Using VASP with r2SCAN, we computed the density of states near the Fermi level and net spin moment per atom of 11 crystals that contain sodium. The results are listed in the table. The crystal structures used here had been relaxed beforehand with PBE.

| crystal | structure | DOS within 0.2 eV of the Fermi level (states/eV per atom) | net moment per atom (μB) |
|---|---|---|---|
| NaLaRu2O6 | P4/mmm | 0.71 | 0.0 |
| Na2VF6 | P-31m | 0.61 | 0.1 |
| NaLuVO4 | I4mm | 0.49 | 0.1 |
| NaLaVO4 | I4mm | 0.50 | 0.1 |
| Na2Ti2Sb2O | I4/mmm | 0.32 | 0.2 |
| NaCrWS4 | P2/m | 0.25 | 0.2 |
| NaTiS2 | R-3m | 0.32 | 0.2 |
| NaCrN2 | I-42d | 0.28 | 0.2 |
| NaNb2FeO6 | P4/mmm | 0.36 | 0.3 |
| KNaCo4Se4 | C2/m | 0.45 | 0.9 |
| NaScFe2O4 | P4/mmm | 0.28 | 0.9 |

NaLaRu2O6 had the highest density of states near the Fermi level of all the crystals, 0.71 states/eV per atom, whereas the density of states near the Fermi level of NaCrWS4 was the lowest, 0.25 states/eV per atom. When the crystals were compared, those with a higher density of states near the Fermi level mostly had a smaller net spin moment per atom. An exception to this was KNaCo4Se4: its density of states near the Fermi level (0.45 states/eV per atom) was higher than that of NaCrWS4 (0.25 states/eV per atom), but its net spin moment per atom (0.9 μB) was larger than that of NaCrWS4 (0.2 μB). Splitting the table into the 3 crystals that contain vanadium and the rest gave a mean density of states near the Fermi level of 0.53 states/eV per atom for the first group and 0.37 states/eV per atom for the second.